# Crystals of space group Pmc2_1: calculated density and maximum zone-centre phonon frequency without LO shift

For 12 crystals of space group Pmc2_1, the density and maximum zone-centre phonon frequency without LO shift given below were obtained from PET-OMat-S calculations performed in UPET 0.3.1.

| crystal | density (g/cm³) | max. phonon at Γ, no LO shift (cm⁻¹) |
|---|---|---|
| PdIrGe2 | 11.33 | 246 |
| NiRuGe2 | 8.83 | 273 |
| PdPtSiSn | 10.37 | 353 |
| TaPt2Si3 | 11.66 | 390 |
| PdIrSi2 | 9.98 | 411 |
| NiIrSi2 | 9.57 | 418 |
| PtIrSi2 | 12.35 | 425 |
| NiRuSi2 | 6.94 | 432 |
| VCo2WSi2 | 9.17 | 457 |
| LiMnSnO4 | 4.96 | 669 |
| GaAlN2 | 4.63 | 701 |
| CoNiB2 | 7.33 | 721 |

- The lowest density in the table is that of GaAlN2 (4.63 g/cm³), and the highest density is that of PtIrSi2 (12.35 g/cm³).
- For the majority of entries, a higher density is accompanied by a lower maximum zone-centre phonon frequency without LO shift.
- PtIrSi2 and NiRuGe2 depart from this tendency. PtIrSi2 has the higher density (12.35 g/cm³ against 8.83 g/cm³), yet its maximum zone-centre phonon frequency without LO shift (425 cm⁻¹) is higher than that of NiRuGe2 (273 cm⁻¹).
- Along NiIrSi2 9.57 g/cm³, PdIrSi2 9.98 g/cm³, PtIrSi2 12.35 g/cm³, where one element descends its group in the periodic table, every step raises the density.
- Separating the 3 crystals that contain platinum from the others gives mean density values of 11.46 g/cm³ and 8.08 g/cm³, respectively.